### Computed volume per atom, density of states near the Fermi level and density across crystals of space group Pmm2

Table of volume per atom, density of states near the Fermi level and density, calculated with PBE in SIESTA 5.4.2, covering 7 crystals of space group Pmm2. Unlike the other columns, the mean atomic mass follows from the formula alone.

```
crystal    volume per atom (Å³)  DOS within 0.2 eV of the Fermi level (states/eV per atom)  mean atomic mass (u)  density (g/cm³)
In3Au4Sn                  21.91                                                        0.3                 156.4            11.85
Cu3BiP                    18.64                                                        0.4                  86.1             7.67
TiWSi2                    14.82                                                        0.4                  72.0             8.06
NiCu5AgPt                 13.04                                                        0.5                  84.9            10.82
ZrTi2VSi4                 15.57                                                        0.6                  43.8             4.67
Ti2CN                     10.38                                                        0.8                  30.4             4.87
Ta2V3Mo3                  15.60                                                        1.1                 100.3            10.68
```

The largest volume per atom in the table is that of In3Au4Sn (21.91 Å³), the smallest that of Ti2CN (10.38 Å³). The volume per atom broadly follows the mean atomic mass: a higher mean atomic mass usually comes with a larger volume per atom. The trend fails for NiCu5AgPt and ZrTi2VSi4. Although the mean atomic mass of NiCu5AgPt is higher (84.9 u, against 43.8 u), its volume per atom is smaller, at 13.04 Å³ against 15.57 Å³. Mean volume per atom: 13.59 Å³ for the 3 crystals that contain titanium, 17.30 Å³ for the rest. Similar mean atomic mass, different volume per atom: Cu3BiP has 86.1 u and 18.64 Å³, NiCu5AgPt has 84.9 u and 13.04 Å³.